Calculations with LDA in CP2K yielded the formation energy, density of states near the Fermi level, Fermi velocity and lattice parameter c of 6 crystals of the NiAs type, which are listed below.

```
crystal  formation energy (eV/atom)  DOS within 0.2 eV of the Fermi level (states/eV per atom)  mean Fermi velocity (×10⁵ m/s)   c (Å)
FeSb                         0.0643                                                        1.0                           3.008  4.9191
FeAs                        -0.1683                                                        0.9                           3.218  4.7954
FeP                         -0.5314                                                        0.8                           3.197  4.9437
CrSb                         0.1926                                                        0.6                           4.704  5.7179
VN                          -1.5684                                                        0.5                           2.798  5.2250
MoC                         -0.0164                                                        0.4                           3.745  5.6588
```

Among the crystals considered, CrSb has the highest formation energy (0.1926 eV/atom) and VN the lowest (-1.5684 eV/atom). The Fermi velocity tends to be higher where the formation energy is higher, although the trend is not strict. One departure from the trend involves FeSb and FeAs: FeSb has the higher formation energy of the two (0.0643 eV/atom versus -0.1683 eV/atom) but the lower Fermi velocity (3.008 ×10⁵ m/s versus 3.218 ×10⁵ m/s). Along the series FeP -0.5314 eV/atom, FeAs -0.1683 eV/atom, FeSb 0.0643 eV/atom, in which a single element is replaced by its heavier congener, the formation energy rises monotonically.